## Effective hole mass, minimum direct gap and effective electron mass for a set of crystals that contain gallium

The following table summarises the effective hole mass, minimum direct gap and effective electron mass of 11 crystals that contain gallium, each calculated with PBEsol as implemented in GPAW.

```
crystal	structure	hole mass (mₑ)	minimum direct gap (eV)	electron mass (mₑ)
AlGa2As3	P-4m2	0.124	0.801	0.1
AlGa6As5P2	Cm	0.130	0.890	0.1
Al2Ga2SbAs3	Fmm2	0.131	0.680	0.1
LaAlGaSb3	P3m1	0.178	0.402	0.1
Ga2HgS4	Ama2	0.389	0.579	0.2
LiGaSeS	I2_12_12_1	0.483	2.478	0.3
GaInSe3	C2/m	0.540	1.067	0.3
NaLiGa2Se4	C222_1	0.588	1.919	0.2
Sc2GaInO6	P-3m1	0.659	2.067	0.3
SrAlGaSe4	P4/nbm	0.690	1.962	0.3
NaGaH4	P4_2/nmc	0.762	3.721	0.4
```

At the two ends of the range in minimum direct gap are NaGaH4, with 3.721 eV, and LaAlGaSb3, with 0.402 eV. Looking down the table, one sees that the effective electron mass mostly follows the minimum direct gap: crystals with a larger minimum direct gap usually have a larger effective electron mass.

AlGa6As5P2 is an exception to this trend: its minimum direct gap is larger than that of Ga2HgS4 (0.890 eV against 0.579 eV), yet its effective electron mass is smaller (0.1 mₑ against 0.2 mₑ). If the table is split into the 5 crystals that contain aluminium and the others, the mean minimum direct gap is 0.947 eV for the first group and 1.972 eV for the second.